# Results for crystals of space group R3m that contain oxygen: Poisson's ratio, density, mean nearest-neighbour distance and minimum direct gap

Here are 8 crystals of space group R3m that contain oxygen. For each one we give the Poisson's ratio, density, mean nearest-neighbour distance and minimum direct gap, calculated with r2SCAN in the unnamed code.

| crystal | Poisson's ratio | density (g/cm³) | mean nearest-neighbour distance (Å) | minimum direct gap (eV) |
|---|---|---|---|---|
| ZrTiPb2O6 | 0.39 | 7.97 | 2.0527 | 3.2 |
| MgGa2O4 | 0.29 | 5.28 | 1.9306 | 3.3 |
| MgAlInO4 | 0.32 | 4.90 | 1.9392 | 3.5 |
| KNbO3 | 0.34 | 4.59 | 2.0648 | 3.7 |
| ScZnAlO4 | 0.33 | 4.43 | 1.9258 | 3.8 |
| KClO3 | 0.25 | 2.51 | 1.7695 | 5.5 |
| RbClO3 | 0.26 | 3.24 | 1.8079 | 5.7 |
| CsClO3 | 0.27 | 3.66 | 1.8411 | 5.8 |

Crystals with a larger mean nearest-neighbour distance tend to have a higher Poisson's ratio as well. Take MgGa2O4 and ScZnAlO4. The mean nearest-neighbour distance of MgGa2O4 is larger, 1.9306 Å against 1.9258 Å. But its Poisson's ratio is lower, 0.29 against 0.33. The mean Poisson's ratio is 0.26 for the 3 crystals that contain chlorine. It is 0.33 for all the others.

One caution: whether all of these crystals can actually be made is not something these calculations show. Some exist only on paper.